### Computed distance to the site's neighbours and maximum gap near the Fermi level for point defects in crystals that contain germanium

The distance to the site's neighbours and maximum gap near the Fermi level shown here for 11 point defects in crystals that contain germanium were not measured but calculated, with LAK as implemented in VASP 6.6.1.

```
crystal    crystal structure                      defect  mean distance to neighbours (Å)  max. gap near the Fermi level (eV)
GeS2                       –               25% In, sheet                             2.47                                1.96
SiGeSnN4                  Pm  Ga-doped, cell of 28 atoms                             1.91                                1.77
GeSn3O8                   P2  Sb-doped, cell of 24 atoms                             2.03                                1.68
SiGe3O8                 Cmmm  Bi-doped, cell of 24 atoms                             2.15                                0.98
Si6Ge5C                   Cm                       20% P                             2.31                                0.85
Ge3N4                 P6_3/m                    16.7% Ag                             2.10                                0.77
Si7Ge                  P-43m  As-doped, cell of 32 atoms                             2.44                                0.77
Si6Ge5Sn                P3m1                    5.56% Ga                             2.48                                0.49
Si3Ge4Sn3                 Cm   P-doped, cell of 30 atoms                             2.60                                0.26
Sc2Ge2S5                   –               20% As, sheet                             2.68                                0.25
Si2GeSn                  R3m  Mg-doped, cell of 28 atoms                             2.57                                0.22
```

The distance to the site's neighbours was largest for Sc2Ge2S5 with 20% As, at 2.68 Å, and smallest for Ga-doped SiGeSnN4, at 1.91 Å. In most cases, a larger distance to the site's neighbours was accompanied by a smaller maximum gap near the Fermi level. A comparison of GeS2 with 25% In and Ge3N4 with 16.7% Ag gave a contrary result: GeS2 with 25% In had a larger distance to the site's neighbours (2.47 Å, against 2.10 Å for Ge3N4 with 16.7% Ag), but its maximum gap near the Fermi level was larger (1.96 eV, against 0.77 eV). With values of distance to the site's neighbours of 2.47 Å and 2.44 Å, GeS2 with 25% In and As-doped Si7Ge were almost alike in this respect, yet their maximum gap near the Fermi level was clearly different: 1.96 eV for GeS2 with 25% In and 0.77 eV for As-doped Si7Ge.